This table holds calculated maximum atomic spin moments for 7 crystals of space group C2/m. The method is PBE, and the program is VASP 6.6.1. The crystal structures were relaxed beforehand with PBEsol, a different method from the one used here. Unlike the other columns, the mean atomic mass is taken from the formula alone.

| crystal | max. spin moment of an atom (μB) | mean atomic mass (u) |
|---|---|---|
| MnAu | 3.571 | 126.0 |
| CoPt2Rh | 1.957 | 138.0 |
| Ba2MoSnP4O16 | 1.715 | 36.2 |
| NaVO2 | 1.530 | 26.5 |
| Co3Ni8Pt | 1.709 | 70.1 |
| CoPd2Rh | 2.007 | 93.7 |
| CoNi2Rh | 1.657 | 69.8 |

The maximum atomic spin moment ranges from 1.530 μB for NaVO2 up to 3.571 μB for MnAu. Crystals with a higher mean atomic mass mostly have a larger maximum atomic spin moment too. MnAu and CoPt2Rh are one counterexample. The mean atomic mass of CoPt2Rh (138.0 u) is higher than that of MnAu (126.0 u), but the maximum atomic spin moment of CoPt2Rh (1.957 μB) is smaller than that of MnAu (3.571 μB). CoNi2Rh 1.657 μB, CoPd2Rh 2.007 μB, CoPt2Rh 1.957 μB. Going down the group, the maximum atomic spin moment does not move in one direction throughout.